**Calculated band gap and effective electron mass for crystals that contain potassium**

What this table holds is the band gap and effective electron mass of 7 crystals that contain potassium. None of it is measured: every value comes from r2SCAN+D3(BJ) calculations run in VASP. The crystal structures were relaxed beforehand with PBE, and these calculations start from those structures.

| crystal | band gap (eV) | electron mass (mₑ) |
|---|---|---|
| K2CuBiI6 (Fm-3m) | 0.525 | 0.2 |
| K2CuBiBr6 (Fm-3m) | 0.861 | 0.3 |
| KLaSn2O6 (P4/mmm) | 1.730 | 0.2 |
| KNaLi2I2Cl2 (R3m) | 4.068 | 0.4 |
| CsKTeCl6 (F-43m) | 2.893 | 0.7 |
| K2CuBiCl6 (Fm-3m) | 1.166 | 0.4 |
| K2CO3 (C2/c) | 4.306 | 0.6 |

Looking across the table, a larger effective electron mass tends to come with a larger band gap. Compare K2CuBiBr6 with KLaSn2O6. The effective electron mass is larger for K2CuBiBr6 (0.3 mₑ against 0.2 mₑ), but the band gap of K2CuBiBr6 is smaller (0.861 eV against 1.730 eV).

Calculations like these can't show whether every one of these crystals can be made, and some are known only on paper.